Reading a table of crystals that contain tin: band gap and effective hole mass

The table below lists the band gap and effective hole mass of 13 crystals that contain tin, all calculated with WC in GPAW 26.7.0. Before these calculations were made, each structure was relaxed using PBEsol.

```
crystal,band gap (eV),hole mass (mₑ)
ZrGeSn2O8 (Pm),1.40,1.608
HfTiSn2O8 (C2/m),2.02,1.704
GeSnO4 (I-4m2),1.23,2.968
Si2SnPbS6 (R3),1.14,0.517
SiGeSnN4 (Cm),1.09,0.656
WSnO5 (Pmc2_1),1.18,4.407
Si2GeSnO8 (Pm),2.28,1.390
Ti3SnSe8 (P-4),0.86,1.243
GeSnO4 (P6_3),2.49,3.297
SiGeSn2O6 (R3),1.98,0.493
Si4GeSnN8 (Pm),2.75,1.353
Zr2GeSnO8 (P2/m),1.74,1.796
Hf3SnSe8 (P-4),1.24,1.357
```

Knowing the effective hole mass of a crystal in this table tells us little about its band gap. If we group together the 5 crystals that contain silicon, their effective hole masses average 0.882 mₑ. The other crystals average 2.297 mₑ. Looking down the effective hole mass column, the values run from 0.493 mₑ for SiGeSn2O6 up to 4.407 mₑ for WSnO5. With effective hole masses of 1.353 mₑ and 1.357 mₑ, Si4GeSnN8 and Hf3SnSe8 are close in effective hole mass. Their band gaps, however, are 2.75 eV and 1.24 eV respectively. Band gaps obtained with WC tend to be smaller than the measured gaps.